### Table of volume per atom and density for crystals of space group I4/mmm that contain sulfur

This table gives volume per atom and density for 19 crystals of space group I4/mmm that contain sulfur. Calculations done in the unnamed plane-wave code at the PBE level. Mean atomic mass was taken from the chemical formula. No calculation involved.

| crystal | mean atomic mass (u) | volume per atom (Å³) | density (g/cm³) |
|---|---|---|---|
| Cs3S | 107.7 | 45.2 | 3.956 |
| K4SBr2 | 49.8 | 43.4 | 1.904 |
| BeCd3S2 | 68.4 | 26.7 | 4.258 |
| SnPb2S3 | 104.9 | 26.5 | 6.583 |
| MgTl2S2 | 99.4 | 26.4 | 6.246 |
| Sn2PbS3 | 90.1 | 25.8 | 5.808 |
| Sn4SeS3 | 81.2 | 25.8 | 5.238 |
| In2GeS2 | 73.3 | 23.9 | 5.083 |
| Au2TeS3 | 103.0 | 23.6 | 7.235 |
| MgCdS4 | 44.2 | 23.3 | 3.148 |
| RbS3 | 45.4 | 22.6 | 3.335 |
| CdTeS4 | 61.4 | 22.5 | 4.532 |
| Cd3SnS4 | 73.0 | 21.7 | 5.579 |
| CdS | 72.2 | 20.9 | 5.747 |
| SiS3 | 31.1 | 19.4 | 2.659 |
| CaMg3S4 | 30.2 | 19.4 | 2.586 |
| Mg3Cd2S5 | 45.8 | 19.2 | 3.966 |
| Si3S | 29.1 | 16.7 | 2.893 |
| MgCd2SO2 | 52.2 | 16.5 | 5.250 |

The volume per atom of Cs3S is the largest here, 45.2 Å³. That of MgCd2SO2 is the smallest, 16.5 Å³. Volume per atom and mean atomic mass tend to rise together here. There are exceptions. Not all pairs follow. For K4SBr2, volume per atom is 43.4 Å³ and mean atomic mass is 49.8 u. For Au2TeS3, volume per atom is 23.6 Å³ and mean atomic mass is 103.0 u. So the larger volume per atom comes with the lower mean atomic mass here. Similar volume per atom, different mean atomic mass: BeCd3S2 (26.7 Å³, 68.4 u) and SnPb2S3 (26.5 Å³, 104.9 u).